The table covers 8 crystals of space group P-6. Each row gives the density and minimum optical phonon frequency as calculated with PET-OMat-S in UPET.

```json
[
  {"crystal": "Ru4SiGe", "density (g/cm³)": 9.887, "min. optical phonon at Γ (cm⁻¹)": 57.1},
  {"crystal": "AlPd6BBi", "density (g/cm³)": 10.639, "min. optical phonon at Γ (cm⁻¹)": 56.3},
  {"crystal": "NbAlC2", "density (g/cm³)": 5.067, "min. optical phonon at Γ (cm⁻¹)": 25.4},
  {"crystal": "Ba2CuS3", "density (g/cm³)": 3.377, "min. optical phonon at Γ (cm⁻¹)": -28.0},
  {"crystal": "Sr2CuS3", "density (g/cm³)": 2.970, "min. optical phonon at Γ (cm⁻¹)": -38.8},
  {"crystal": "Ca2CuS3", "density (g/cm³)": 2.410, "min. optical phonon at Γ (cm⁻¹)": -66.4},
  {"crystal": "CaCuGeSe3", "density (g/cm³)": 4.765, "min. optical phonon at Γ (cm⁻¹)": -99.8},
  {"crystal": "Ta2RuN3", "density (g/cm³)": 12.127, "min. optical phonon at Γ (cm⁻¹)": -127.7}
]
```

There is no clear trend between the density and the minimum optical phonon frequency here. Replacing one element by the next one down its group increases the density at each step: Ca2CuS3 2.410 g/cm³, Sr2CuS3 2.970 g/cm³, Ba2CuS3 3.377 g/cm³. Split the table into the 4 crystals that contain copper and the others: the mean density is 3.381 g/cm³ for the first group and 9.430 g/cm³ for the second.

Read the negative values in the phonon table as imaginary frequencies. An imaginary frequency tells you the structure is not stable in this form.